The table lists the substitution energy and distance to the site's neighbours of 14 point defects in crystals that contain tin, calculated with PBE+D3(BJ) in VASP.

```
crystal     crystal structure                                                                 defect  substitution energy (eV)  mean distance to neighbours (Å)
HfSnSe3S                 P3m1                                             As-doped, cell of 24 atoms                      1.97                           2.6973
NbSnSe2S2                P3m1                                             Sb-doped, cell of 24 atoms                      1.77                           2.8479
SnSeS                  P6_3mc  As-doped, +0.75% biaxial strain in the (0001) plane, cell of 24 atoms                      1.64                           2.7560
NbSn2S6                 P-3m1                                             As-doped, cell of 36 atoms                      1.56                           2.6127
Sn2SeS3                  P3m1                                             Sb-doped, cell of 24 atoms                      1.50                           2.9423
TaSnSe4                 P-3m1                                             Sb-doped, cell of 24 atoms                      1.29                           2.7235
HfSnSe2S2                  Pm                                             Ti-doped, cell of 24 atoms                      0.88                           2.5298
HfSnS4                   P2/m    La-doped, +1.5% biaxial strain in the (100) plane, cell of 24 atoms                      0.74                           2.8209
TiSn3Se4S4               P3m1                                             Sb-doped, cell of 36 atoms                      0.70                           2.7212
ZrSnS4                   P3m1                                              I-doped, cell of 36 atoms                      0.47                           3.0117
SnO                    P4/nmm                                             In-doped, cell of 32 atoms                      0.44                           2.3419
TiSn3Se8                P-3m1                                             In-doped, cell of 36 atoms                      0.38                           2.7384
ZrSnSe4                  P2/m                                             In-doped, cell of 24 atoms                      0.22                           2.7807
PtSnSe2S2                P2/m                                             Al-doped, cell of 24 atoms                     -0.89                           2.5246
```

The highest substitution energy in the table belongs to As-doped HfSnSe3S (1.97 eV), the lowest to Al-doped PtSnSe2S2 (-0.89 eV). In this table, distance to the site's neighbours and substitution energy show no clear relation.

The defects are neutral, and their energies refer to atoms exchanged with the pure elements.